# Results for point defects in crystals that contain oxygen: defect formation energy, maximum shift of a host atom and outward shift of the neighbours

Using VASP at the PBEsol level, the defect formation energy, maximum shift of a host atom and outward shift of the neighbours were computed for 14 point defects in crystals that contain oxygen, and the table below reports them.

| crystal | crystal structure | defect | defect formation energy (eV) | max. shift of a host atom (Å) | mean outward shift of neighbours (Å) |
|---|---|---|---|---|---|
| MgGa4CdO8 | F-43m | O vacancy (next to 1 Cd and 3 Ga), cell of 27 atoms | 3.7 | 0.595 | −0.130 |
| GaIn3Cd2O8 | R-3m | Ga-on-In antisite, cell of 28 atoms | −0.6 | 0.138 | −0.130 |
| Lu2TaNbO8 | P2 | Nb-on-Lu antisite (site 2 of 2), cell of 24 atoms | 4.9 | 0.118 | −0.066 |
| AlGaO3 | Cm | O vacancy (next to 3 Al), cell of 29 atoms | 6.6 | 0.191 | −0.019 |
| SnSiO4 | Pc | O vacancy (site 2 of 4), cell of 23 atoms | 3.3 | 0.606 | −0.016 |
| LaAlO3 | Cmcm | Al vacancy (site 1 of 2), cell of 29 atoms | 12.1 | 0.174 | 0.059 |
| Ba2ZrSnO6 | Fm-3m | Zr vacancy, cell of 39 atoms | 16.7 | 0.158 | 0.074 |
| SrTiO3 | cubic perovskite | Ti vacancy, cell of 39 atoms | 15.1 | 0.122 | 0.079 |
| BaSr4O5 | Immm | O vacancy (site 1 of 3), cell of 29 atoms | 6.4 | 0.103 | 0.088 |
| Ca6SeSO4 | P-3m1 | Ca vacancy (next to 3 O and 3 S), cell of 35 atoms | 5.4 | 0.247 | 0.104 |
| LiNbO3 | R3c | Li vacancy, cell of 39 atoms | 5.2 | 0.139 | 0.108 |
| AlGaIn2O6 | R3 | In vacancy (site 2 of 2), cell of 39 atoms | 7.6 | 0.412 | 0.153 |
| SrPd3O4 | Pm-3n | Sr-on-Pd antisite, cell of 32 atoms | −2.7 | 0.235 | 0.235 |
| LiInO | P4/mmm | In vacancy, cell of 23 atoms | 1.2 | 0.468 | 0.266 |

The values for maximum shift of a host atom and outward shift of the neighbours appear unrelated in this table. For the Ga-on-In antisite in GaIn3Cd2O8 and the Li vacancy in LiNbO3, the maximum shift of a host atom is almost equal, at 0.138 Å and 0.139 Å, whereas the outward shift of the neighbours is clearly different, at −0.130 Å and 0.108 Å.